Shear modulus, elastic constant C12 and volume per atom of crystals of space group R3m

We used UPET with PET-OMAD-S to calculate the shear modulus, elastic constant C12 and volume per atom of 11 crystals of space group R3m. The table shows what came out.

```json
[
  {"crystal": "BeHg4Te4Se", "shear modulus (GPa)": 13.2, "C12 (GPa)": 33, "volume per atom (Å³)": 30.9},
  {"crystal": "GePb2C", "shear modulus (GPa)": 18.3, "C12 (GPa)": 37, "volume per atom (Å³)": 24.6},
  {"crystal": "Li4Ga2CdPd", "shear modulus (GPa)": 26.9, "C12 (GPa)": 38, "volume per atom (Å³)": 14.8},
  {"crystal": "GaIn3As2P2", "shear modulus (GPa)": 28.8, "C12 (GPa)": 41, "volume per atom (Å³)": 25.5},
  {"crystal": "Si5Ge3Sn2", "shear modulus (GPa)": 29.7, "C12 (GPa)": 43, "volume per atom (Å³)": 23.2},
  {"crystal": "ZrHfC", "shear modulus (GPa)": 39.2, "C12 (GPa)": 68, "volume per atom (Å³)": 16.5},
  {"crystal": "Lu2Pt2BiSb", "shear modulus (GPa)": 48.9, "C12 (GPa)": 68, "volume per atom (Å³)": 23.2},
  {"crystal": "AlGa4N5", "shear modulus (GPa)": 102.2, "C12 (GPa)": 115, "volume per atom (Å³)": 11.2},
  {"crystal": "ZrVCN", "shear modulus (GPa)": 155.7, "C12 (GPa)": 149, "volume per atom (Å³)": 10.4},
  {"crystal": "Ta3VMoC5", "shear modulus (GPa)": 157.3, "C12 (GPa)": 186, "volume per atom (Å³)": 10.4},
  {"crystal": "TaMoCN", "shear modulus (GPa)": 116.1, "C12 (GPa)": 229, "volume per atom (Å³)": 10.5}
]
```

- TaMoCN comes out with the highest elastic constant C12 in the table, 229 GPa, while BeHg4Te4Se has the lowest, 33 GPa.
- Crystals with a higher elastic constant C12 mostly also have a higher shear modulus.
- One case that goes against this is TaMoCN compared with ZrVCN. With an elastic constant C12 of 229 GPa against 149 GPa, TaMoCN has the higher elastic constant C12, but its shear modulus of 116.1 GPa is lower than the 155.7 GPa of ZrVCN.
- We split the table into the 3 crystals that contain nitrogen and the others. The mean elastic constant C12 is 164 GPa for the first group and 64 GPa for the second.